I calculated the density and volume per atom of 9 crystals of space group R-3m with GFN1-xTB, using tblite, and collect the results in the table below. The mean atomic mass is given for reference and comes from the chemical formula, not from any calculation.

\begin{tabular}{lrrr}
\hline
crystal & mean atomic mass (u) & density (g/cm³) & volume per atom (Å³) \\
\hline
Rh & 102.91 & 11.93 & 14.33 \\
CdPb3Se4 & 131.24 & 8.48 & 25.71 \\
Ti3WC4 & 46.94 & 8.15 & 9.56 \\
Ti4WC5 & 43.54 & 7.59 & 9.53 \\
HfSi5N8 & 30.78 & 5.43 & 9.41 \\
Ti8C5 & 34.08 & 4.78 & 11.84 \\
ZrSi5N8 & 24.55 & 4.30 & 9.48 \\
Si3Sn2 & 64.33 & 4.10 & 26.07 \\
TiSi5N8 & 21.45 & 3.99 & 8.93 \\
\hline
\end{tabular}

Of the crystals in the table, Rh has the highest density, 11.93 g/cm³, and TiSi5N8 has the lowest, 3.99 g/cm³. The mean atomic mass and the density broadly go together in this table. A higher mean atomic mass usually comes with a higher density. An exception is Si3Sn2: its mean atomic mass of 64.33 u is higher than that of HfSi5N8 (30.78 u), but its density is lower, 4.10 g/cm³ compared with 5.43 g/cm³. The lower density of Si3Sn2 compared with HfSi5N8, despite its heavier atoms, follows from its volume per atom: 26.07 Å³ for Si3Sn2 against 9.41 Å³ for HfSi5N8. The 4 crystals that contain silicon have a mean density of 4.46 g/cm³, compared with 8.19 g/cm³ for the remaining ones.